Crystals that contain hafnium: transverse speed of sound, density of states at the Fermi level and bulk modulus

Here are 11 crystals that contain hafnium, with their transverse speed of sound, density of states at the Fermi level and bulk modulus as calculated with PBEsol using VASP 6.6.1.

```
crystal	structure	transverse speed of sound (km/s)	DOS at the Fermi level (states/eV per atom)	bulk modulus (GPa)
ZrHfC2	P4/mmm	4.287	0.1	245
HfTaC2	R-3m	4.002	0.3	301
HfSi2	Fddd	3.659	0.3	150
HfTiN	Pmn2_1	3.307	0.5	206
HfN	zinc blende	2.816	0.3	209
HfIr2	cubic Laves	2.718	0.9	282
HfNi2	cubic Laves	2.705	0.6	197
HfMo2	cubic Laves	2.437	0.5	214
HfW2	cubic Laves	2.415	0.4	237
HfN	wurtzite	1.941	0.7	200
HfTa	Cmmm	1.543	1.7	151
```

Where the density of states at the Fermi level is higher, the transverse speed of sound is mostly lower. The tendency has exceptions, among them HfIr2 and HfW2. Although the density of states at the Fermi level of HfIr2 is higher, at 0.9 states/eV per atom against 0.4 states/eV per atom, its transverse speed of sound is higher: 2.718 km/s against 2.415 km/s. Looking at density of states at the Fermi level alone, HfTa leads with 1.7 states/eV per atom, and ZrHfC2 trails with 0.1 states/eV per atom.